### Exercise: volume per atom and density for a set of crystals of space group P6_3/mmc that contain oxygen

The values in the table were not taken from experiment but calculated with PET-MAD-S 1.6+D3(BJ) in UPET 0.3.1: they gave the volume per atom and density of 11 crystals of space group P6_3/mmc that contain oxygen. The mean atomic mass needed no calculation of the kind described above, since it followed from the formula alone.

| crystal | volume per atom (Å³) | mean atomic mass (u) | density (g/cm³) |
|---|---|---|---|
| WO2 | 11.77 | 71.95 | 10.153 |
| Ba3BPO3 | 22.05 | 62.72 | 4.723 |
| GaInO2 | 12.55 | 54.14 | 7.164 |
| InCuO2 | 13.50 | 52.59 | 6.467 |
| GaAgO2 | 11.84 | 52.40 | 7.349 |
| GaInO3 | 11.41 | 46.51 | 6.770 |
| GaCuO2 | 10.79 | 41.32 | 6.361 |
| AlInO3 | 10.78 | 37.96 | 5.846 |
| LiGaO2 | 10.62 | 27.17 | 4.246 |
| MgO | 10.86 | 20.15 | 3.082 |
| LiO | 7.68 | 11.47 | 2.480 |

The volume per atom was largest for Ba3BPO3 and smallest for LiO, with values of 22.05 Å³ and 7.68 Å³. As a rule, though not without exceptions, the crystals with the larger volume per atom were also those with the higher mean atomic mass. Comparing InCuO2 with WO2 gave a counterexample. The volume per atom of InCuO2, 13.50 Å³, was larger than that of WO2, 11.77 Å³, whereas its mean atomic mass, 52.59 u, was lower than the 71.95 u found for WO2.